**Results for films with (11-20) faces: band gap and ionisation energy**

The table lists the band gap and ionisation energy of 13 films with (11-20) faces, calculated with HSE06 in VASP. These calculations start from structures relaxed with another method, PBEsol.

| crystal | crystal structure | film | band gap (eV) | ionisation energy (eV) |
|---|---|---|---|---|
| BN(11-20) | wurtzite | 7.6 Å | 5.425 | 7.524 |
| AlH3(11-20) | R-3c | 11.0 Å | 3.115 | 7.272 |
| Mg3ZnO4(11-20) | R-3m | 7.5 Å | 2.806 | 5.619 |
| Mg2AsCl(11-20) | R3m | 4.4 Å | 2.382 | 5.802 |
| SiGe(11-20) | P3m1 | 5.9 Å, H-capped | 2.189 | 5.160 |
| CdHgTeS(11-20) | P3m1 | 6.6 Å | 2.156 | 6.058 |
| MgGeN2(11-20) | P3m1 | 9.6 Å | 1.973 | 5.621 |
| LiScTe2(11-20) | R3m | 6.9 Å | 1.956 | 5.718 |
| ZnCdHgSe3(11-20) | P3m1 | 10.5 Å | 1.871 | 6.090 |
| Si5Sn(11-20) | P3m1 | 7.9 Å, H-capped | 1.816 | 5.099 |
| Al4C3(11-20) | R-3m | 8.3 Å | 1.683 | 5.227 |
| GeSn2Te2S(11-20) | P3m1 | 4.2 Å | 1.545 | 5.077 |
| Pb2SeS(11-20) | R-3m | 10.6 Å | 0.473 | 4.677 |

Of all entries, BN(11-20) has the largest band gap, 5.425 eV, and Pb2SeS(11-20) the smallest, 0.473 eV. In this table, ionisation energy and band gap tend to rise together. The tendency does not hold for ZnCdHgSe3(11-20) and Mg3ZnO4(11-20). With 6.090 eV against 5.619 eV, ZnCdHgSe3(11-20) leads in ionisation energy, while its band gap of 1.871 eV is smaller than the 2.806 eV of Mg3ZnO4(11-20). Averaged over the 3 crystals that contain sulfur, the band gap is 1.391 eV, compared with 2.522 eV for the rest.